## Table of transverse speed of sound and Poisson's ratio, crystals that contain tin

The table gives transverse speed of sound and Poisson's ratio of 11 crystals that contain tin. These are calculated values, obtained with SevenNet-l3i5 in SevenNet.

```
crystal             structure  transverse speed of sound (km/s)  Poisson's ratio
MgAl4SnO8                C2/m                             4.152            0.308
Ba2TiSnO6               Fm-3m                             3.794            0.244
HfGeSn2O8                 P-1                             3.606            0.289
Ca6SiSnO2              P4/mmm                             3.306            0.262
Sc2CdSnO6               P-6m2                             2.376            0.394
SnSiO4                 C222_1                             2.188           −0.077
KSnF3        cubic perovskite                             2.096            0.341
RbSnF3       cubic perovskite                             2.034            0.330
CdSn4Se5                 I4/m                             1.848            0.314
Ta5NbHgSn                Pmm2                             1.597            0.405
Cu4Au3PdSn4              Amm2                             1.304            0.409
```

The Poisson's ratio ranges from -0.077 for SnSiO4 to 0.409 for Cu4Au3PdSn4. The trend is negative. Crystals whose transverse speed of sound is higher usually show a lower Poisson's ratio. An exception: MgAl4SnO8 has a higher transverse speed of sound than SnSiO4 (4.152 km/s, 2.188 km/s), but a higher Poisson's ratio (0.308, -0.077). The same kind of exception occurs for Sc2CdSnO6 and CdSn4Se5. Sc2CdSnO6 has the higher transverse speed of sound, 2.376 km/s compared with 1.848 km/s. Its Poisson's ratio, however, is higher, 0.394 compared with 0.314. For crystals that contain oxygen (6 of them), the average Poisson's ratio is 0.237. For the others it is 0.360.